## Crystals of space group P2_1/m that contain germanium and their calculated mean nearest-neighbour distance and density

The mean nearest-neighbour distance and density of the 9 crystals of space group P2_1/m that contain germanium in the following table are calculated values, obtained with PET-MAD-S 1.6 as implemented in UPET.

| crystal | mean nearest-neighbour distance (Å) | density (g/cm³) |
|---|---|---|
| Si4Ge3Sn | 2.399 | 4.1 |
| Si2GeSb4 | 2.625 | 4.5 |
| Ge2SiN4 | 1.773 | 4.7 |
| HfGe2N4 | 1.868 | 6.6 |
| Ni2SiGe | 2.295 | 7.2 |
| Hf2GeN4 | 1.938 | 7.9 |
| NiPdGe2 | 2.394 | 8.7 |
| NiPtSiGe | 2.372 | 10.3 |
| NiPtGe2 | 2.399 | 11.1 |

The mean nearest-neighbour distance is largest for Si2GeSb4, at 2.625 Å, and smallest for Ge2SiN4, at 1.773 Å. No consistent pattern links the mean nearest-neighbour distance to the density among the crystals listed. Although the mean nearest-neighbour distance of Si4Ge3Sn (2.399 Å) is almost equal to that of NiPtSiGe (2.372 Å), their densities differ markedly, at 4.1 g/cm³ and 10.3 g/cm³.